## The substitution energy and gap between filled and empty levels of gallium-doped crystals that contain arsenic

The calculations cover 12 gallium-doped crystals that contain arsenic. They were run with r2SCAN in VASP 6.6.1. The table collects the resulting substitution energy and gap between filled and empty levels.

```
crystal       crystal structure                      defect  substitution energy (eV)  gap between filled and empty levels (eV)
AlInSbAs                    R3m  Ga-doped, cell of 28 atoms                     0.150                                     0.377
ZnInAsSe                    R3m  Ga-doped, cell of 28 atoms                     1.227                                     0.000
CdAs2                    I4_122  Ga-doped, cell of 24 atoms                     0.548                                     0.000
Al8SbAs7                     C2  Ga-doped, cell of 32 atoms                     0.292                                     1.630
SrCd2AsP                   P4mm  Ga-doped, cell of 30 atoms                     0.656                                     0.000
AlInAsP                    P3m1  Ga-doped, cell of 36 atoms                     0.421                                     1.160
AlCdAsSe                    R3m  Ga-doped, cell of 28 atoms                     0.490                                     1.482
CdSnAs2                   I-42d  Ga-doped, cell of 32 atoms                     0.082                                     0.000
Al2In5Sb3As4                R3m  Ga-doped, cell of 42 atoms                     0.292                                     0.000
ZnSnAs2                   I-42d  Ga-doped, cell of 32 atoms                    −0.070                                     0.000
CdGeAs2                   I-42d  Ga-doped, cell of 32 atoms                    −0.109                                     0.000
In7Sb3As4                    C2  Ga-doped, cell of 28 atoms                     0.081                                     0.036
```

In this table, knowing the gap between filled and empty levels of a crystal tells us little about its substitution energy. The highest substitution energy in the table is that of Ga-doped ZnInAsSe. The lowest is that of Ga-doped CdGeAs2.

Each defect is neutral. The reference for its energy is exchange of atoms with the pure elements.